**Point defects in crystals that contain cadmium: change in volume per atom and maximum gap near the Fermi level**

Here you will find 14 point defects in crystals that contain cadmium, each with its change in volume per atom and maximum gap near the Fermi level as calculated in CP2K at the LDA level.

```
crystal,crystal structure,defect,change in volume (%),max. gap near the Fermi level (eV)
CdZnS2,P3m1,"Br-doped, cell of 36 atoms",2.86,1.141
AlInCdO4,R3m,"6.25% Cl, +1.5% biaxial strain in the (0001) plane",4.23,0.547
MgZn2CdO4,Pm,25% In,5.02,0.453
ZnCdSeS,R3m,"Cl-doped, cell of 28 atoms",1.62,0.957
CdHg2Te3,Imm2,"Bi-doped, cell of 30 atoms",2.40,0.297
Cd4Hg2SeS5,P3m1,"Al-doped, cell of 36 atoms",-0.58,0.297
Cd3TeSe2,P3m1,12.5% P,-1.39,0.202
Cd4Se3S,Pm,16.7% As,-0.44,0.242
ZnAl4CdO8,F-43m,12.5% Ge,2.53,2.424
Mg2Zn2CdO5,Cm,25% Y,4.97,1.052
CdSiP2,I-42d,25% Zn,-2.69,1.227
Zn5CdTeSe5,Cm,20% Cu,-2.06,0.759
Cd2HgS3,Imm2,"In-doped, −0.75% biaxial strain in the (001) plane, cell of 30 atoms",0.88,0.233
CdS,wurtzite,"12.5% As, −0.8% biaxial strain in the (0001) plane",1.23,0.508
```

The maximum gap near the Fermi level ranges from 0.202 eV for Cd3TeSe2 with 12.5% P up to 2.424 eV for ZnAl4CdO8 with 12.5% Ge. Sorting the crystals by maximum gap near the Fermi level does not bring any clear order into the change in volume per atom. For the 6 crystals that contain zinc, the mean maximum gap near the Fermi level is 1.131 eV, while the other crystals average 0.444 eV.